For 16 point defects in crystals that contain arsenic, the change in volume per atom and density of states near the Fermi level were calculated with PBEsol, using the unnamed plane-wave code, and are collected in the following table.

```
crystal      crystal structure                                                              defect  change in volume (%)  DOS within 0.4 eV of the Fermi level (states/eV per atom)
ThSc3As4                 Pm-3m                                          Ta-doped, cell of 32 atoms                  −4.0                                                      0.300
Ga4Sb3As                 P-43m                                           O-doped, cell of 32 atoms                  −2.8                                                      0.125
In2SbAs                    R3m                                          Ge-doped, cell of 28 atoms                  −1.6                                                      0.141
Ca3As2P                  P-62m                                          Sc-doped, cell of 36 atoms                  −1.6                                                      0.150
Cu3AsS4                 Pmn2_1                                          Ni-doped, cell of 32 atoms                  −0.4                                                      0.315
Ga6InSb5As2                R3m                                                               5% Se                  −0.1                                                      0.088
ZrAs                  P6_3/mmc                                          Si-doped, cell of 32 atoms                  −0.1                                                      0.334
AlGa3AsN3                 P3m1                                                             5.56% C                  −0.1                                                      0.096
In4BSb3As2                 R3m                                          Pb-doped, cell of 30 atoms                   1.2                                                      0.167
SrPdAs                P6_3/mmc                                          Cd-doped, cell of 24 atoms                   1.4                                                      0.492
AlGaAsN                   P3m1  Cd-doped, −1% biaxial strain in the (0001) plane, cell of 36 atoms                   1.4                                                      0.172
BaCu4As2                  R-3m                                          Sn-doped, cell of 28 atoms                   2.0                                                      0.315
Ba3LaAs2                  Immm                                          Cd-doped, cell of 30 atoms                   2.1                                                      0.899
AlIn2AsN2                   Pm                                          Cd-doped, cell of 24 atoms                   2.2                                                      0.086
TaSiAs                  P4/nmm                                                              25% Zr                   2.5                                                      0.247
In2AsN                    P3m1                                           S-doped, cell of 36 atoms                   3.4                                                      0.166
```

The highest density of states near the Fermi level in the table is found for Cd-doped Ba3LaAs2 (0.899 states/eV per atom), and the lowest for Cd-doped AlIn2AsN2 (0.086 states/eV per atom). Within this table, the change in volume per atom gives no clear indication of the density of states near the Fermi level. For the 5 crystals that contain indium, the mean density of states near the Fermi level is 0.130 states/eV per atom. For the remaining ones, it is 0.313 states/eV per atom.